For 18 point defects in crystals that contain antimony, the table gives distance to the site's neighbours and change in volume per atom as calculated with PBE in CP2K 2026.2.

```json
[
  {"crystal": "AlGa3Sb3As", "crystal structure": "P3m1", "defect": "16.7% Se", "mean distance to neighbours (Å)": 2.5864, "change in volume (%)": -1.82},
  {"crystal": "TaNb5Sb6", "crystal structure": "Cm", "defect": "8.33% Si", "mean distance to neighbours (Å)": 2.6528, "change in volume (%)": -1.77},
  {"crystal": "NbSb2", "crystal structure": "C2/m", "defect": "16.7% W", "mean distance to neighbours (Å)": 2.9388, "change in volume (%)": -0.95},
  {"crystal": "AlIn5Sb4N2", "crystal structure": "Pm", "defect": "10% Ge", "mean distance to neighbours (Å)": 1.9645, "change in volume (%)": -0.72},
  {"crystal": "La4BiSb3", "crystal structure": "Pm-3m", "defect": "Te-doped, cell of 32 atoms", "mean distance to neighbours (Å)": 3.2936, "change in volume (%)": -0.66},
  {"crystal": "YPtSb", "crystal structure": "half-Heusler", "defect": "Co-doped, cell of 48 atoms", "mean distance to neighbours (Å)": 2.7827, "change in volume (%)": -0.62},
  {"crystal": "Al2GaIn3Sb6", "crystal structure": "P-4m2", "defect": "Ge-doped, cell of 24 atoms", "mean distance to neighbours (Å)": 2.7741, "change in volume (%)": -0.60},
  {"crystal": "Sb", "crystal structure": "C2/m", "defect": "3.12% Sn, −1% biaxial strain in the (10-10) plane", "mean distance to neighbours (Å)": 2.9796, "change in volume (%)": -0.53},
  {"crystal": "Al4Sb3As", "crystal structure": "Amm2", "defect": "Zn-doped, cell of 32 atoms", "mean distance to neighbours (Å)": 2.6355, "change in volume (%)": -0.27},
  {"crystal": "LaPtSb", "crystal structure": "half-Heusler", "defect": "Sn-doped, cell of 24 atoms", "mean distance to neighbours (Å)": 2.9608, "change in volume (%)": 0.44},
  {"crystal": "Al2B3Sb5", "crystal structure": "Imm2", "defect": "10% Te", "mean distance to neighbours (Å)": 2.4148, "change in volume (%)": 0.66},
  {"crystal": "K2NbSbO6", "crystal structure": "Fm-3m", "defect": "Hf-doped, cell of 40 atoms", "mean distance to neighbours (Å)": 2.0630, "change in volume (%)": 1.11},
  {"crystal": "CaZn2Sb2", "crystal structure": "P-3m1", "defect": "Sr-doped, cell of 30 atoms", "mean distance to neighbours (Å)": 3.3201, "change in volume (%)": 1.16},
  {"crystal": "Ga3In3Sb4P2", "crystal structure": "C222", "defect": "Pb-doped, cell of 24 atoms", "mean distance to neighbours (Å)": 2.9114, "change in volume (%)": 1.41},
  {"crystal": "Al2In2SbAs2P", "crystal structure": "Pmm2", "defect": "25% Se", "mean distance to neighbours (Å)": 2.7031, "change in volume (%)": 2.17},
  {"crystal": "AlInSbAs", "crystal structure": "Pmm2", "defect": "25% Cd", "mean distance to neighbours (Å)": 2.7260, "change in volume (%)": 2.29},
  {"crystal": "Ga3Sb2As", "crystal structure": "P3m1", "defect": "Sn-doped, cell of 24 atoms", "mean distance to neighbours (Å)": 2.8461, "change in volume (%)": 2.89},
  {"crystal": "InSb", "crystal structure": "wurtzite", "defect": "25% Pb", "mean distance to neighbours (Å)": 3.0433, "change in volume (%)": 4.88}
]
```

- Of all entries, Sr-doped CaZn2Sb2 has the largest distance to the site's neighbours (3.3201 Å) and AlIn5Sb4N2 with 10% Ge the smallest (1.9645 Å).
- In this table, change in volume per atom and distance to the site's neighbours show no clear relation.
- The 7 crystals that contain aluminium have a mean distance to the site's neighbours of 2.5435 Å, the others one of 2.8902 Å.